The table below lists the band gap, formation energy and volume per atom of 11 crystals of space group P3, as calculated with PBEsol in Quantum ESPRESSO.

```
crystal,band gap (eV),formation energy (eV/atom),volume per atom (Å³)
AlGa4InN6,1.8,-0.66,11.816
Ta2RuN3,0.0,-0.75,11.054
Ta3WMo2N6,0.0,-0.90,10.967
Na3S2O,1.0,-0.97,19.122
Ta2WN3,0.0,-1.02,11.036
Na6SO5,1.4,-1.04,14.031
Sc2AlGa3PN5,2.3,-1.05,13.238
Ta2VN3,0.0,-1.33,10.569
Ta4NbVN6,0.0,-1.33,10.867
Ta2NbN3,0.0,-1.37,11.210
MgZn4CdO6,0.9,-1.59,12.432
```

A larger band gap is usually accompanied by a larger volume per atom in this table. An exception is AlGa4InN6 compared with Na3S2O. Its band gap is larger: 1.8 eV versus 1.0 eV. Its volume per atom is smaller: 11.816 Å³ versus 19.122 Å³. Those 3 crystals in the table that contain oxygen average 15.195 Å³ in volume per atom, while the others average 11.345 Å³. The volume per atom is largest for Na3S2O, with 19.122 Å³, and smallest for Ta2VN3, with 10.569 Å³. As is usual for PBEsol, the calculated band gaps are likely smaller than measured ones.